Formation energy and mean nearest-neighbour distance for crystals that contain tungsten

We calculated the formation energy and mean nearest-neighbour distance of 7 crystals that contain tungsten with optPBE-vdW, using VASP. The values are collected below.

```
crystal   structure  formation energy (eV/atom)  mean nearest-neighbour distance (Å)
ZrVW2N2        Amm2                      -0.577                                 2.04
ZrTiW2N2       Amm2                      -0.716                                 2.07
ZrW2MoN2       Amm2                      -0.437                                 2.08
ZrNbW2N2       Amm2                      -0.606                                 2.09
W4Te5S3          Cm                      -0.344                                 2.56
W3Te4S2          P1                      -0.319                                 2.58
TiCuW        P4/nmm                      -0.131                                 2.66
```

The mean nearest-neighbour distance is largest for TiCuW and smallest for ZrVW2N2, with values of 2.66 Å and 2.04 Å. Sorting by formation energy roughly sorts by mean nearest-neighbour distance too: a higher formation energy mostly goes with a larger mean nearest-neighbour distance. Compare ZrVW2N2 and ZrTiW2N2: the formation energy of ZrVW2N2 is higher (-0.577 eV/atom against -0.716 eV/atom), while its mean nearest-neighbour distance of 2.04 Å is smaller than the 2.07 Å of ZrTiW2N2.